**Effective hole mass and effective electron mass across crystals that contain selenium**

This table covers 7 crystals that contain selenium. It shows effective hole mass and effective electron mass. These were computed with rSCAN, using VASP. The structures used here come from an earlier relaxation with r2SCAN+D3(BJ).

```
crystal,hole mass (mₑ),electron mass (mₑ)
Sb6Te7Se2 (C2/m),0.11,0.13
Bi6Te7Se2 (C2/m),0.20,0.14
Sb4Se3S3 (P2_1/m),0.84,0.35
W4TeSe3S4 (Pm),0.81,0.45
Hf3Se5S (R3),0.35,0.51
Mo4TeSe3S4 (Pm),0.93,0.63
HSe (P4_12_12),1.67,0.86
```

- HSe has the largest effective hole mass, at 1.67 mₑ. Sb6Te7Se2 has the smallest, at 0.11 mₑ.
- Compare effective electron mass and effective hole mass. In most cases, the crystal with the larger effective electron mass also has the larger effective hole mass.
- Hf3Se5S and Sb4Se3S3 are one exception. The effective electron mass of Hf3Se5S is larger (0.51 mₑ against 0.35 mₑ). But its effective hole mass is smaller (0.35 mₑ against 0.84 mₑ).